Maximum gap near the Fermi level and distance to the site's neighbours of point defects in crystals that contain tantalum

We calculate the maximum gap near the Fermi level and distance to the site's neighbours of 9 point defects in crystals that contain tantalum with r2SCAN, running the unnamed code, and collect the results in this table.

```
crystal    crystal structure                      defect  max. gap near the Fermi level (eV)  mean distance to neighbours (Å)
TaNb2N3                   Cm                       25% W                               0.611                            2.196
Ta2O5                   Cmmm                      25% Pd                               0.674                            1.959
Ba5Ta4O15              P-3m1  As-doped, cell of 24 atoms                               0.768                            2.534
YTaO4                   P2/c  Ru-doped, cell of 24 atoms                               1.229                            1.978
TaNO                  P2_1/c  As-doped, cell of 48 atoms                               1.374                            2.429
Ca2Ta2O7               Fd-3m   S-doped, cell of 44 atoms                               2.214                            2.337
LuYTa2O8                  C2                     12.5% N                               2.656                            2.004
LaTaO4                Cmc2_1  Sn-doped, cell of 24 atoms                               3.160                            2.050
LuTa2InO8                 P2  Hf-doped, cell of 48 atoms                               4.124                            2.106
```

The maximum gap near the Fermi level and the distance to the site's neighbours show no clear relation in this table. Hf-doped LuTa2InO8 has the largest maximum gap near the Fermi level in the table, at 4.124 eV, and TaNb2N3 with 25% W has the smallest, at 0.611 eV.